### Calculated lattice parameter a and elastic constant C12 of crystals with the rock-salt structure

Listed: lattice parameter a and elastic constant C12 of 13 crystals with the rock-salt structure, computed with PET-MAD-S 1.6 in UPET 0.3.1.

```
crystal  a (Å)  C12 (GPa)
VC       4.144      83.02
TaN      4.394     128.25
MgO      4.202      88.61
TaC      4.462      73.62
NaF      4.597      20.84
NaBr     5.950       9.82
CaSe     5.944      20.33
InP      5.492      38.41
AlSb     5.727      19.73
WC       4.357     143.19
SnC      4.745     100.62
LaO      5.149      53.19
VN       4.105     151.21
```

- Where the lattice parameter a is larger, the elastic constant C12 is usually lower.
- Against this trend, the elastic constant C12 of TaN (128.25 GPa) is higher than that of VC (83.02 GPa), even though the lattice parameter a of TaN (4.394 Å) is larger than that of VC (4.144 Å).
- Similar lattice parameter a does not imply similar elastic constant C12, as shown by VC (4.144 Å, 83.02 GPa) and VN (4.105 Å, 151.21 GPa).
- VN has the highest elastic constant C12 in the table, at 151.21 GPa. NaBr has the lowest, at 9.82 GPa.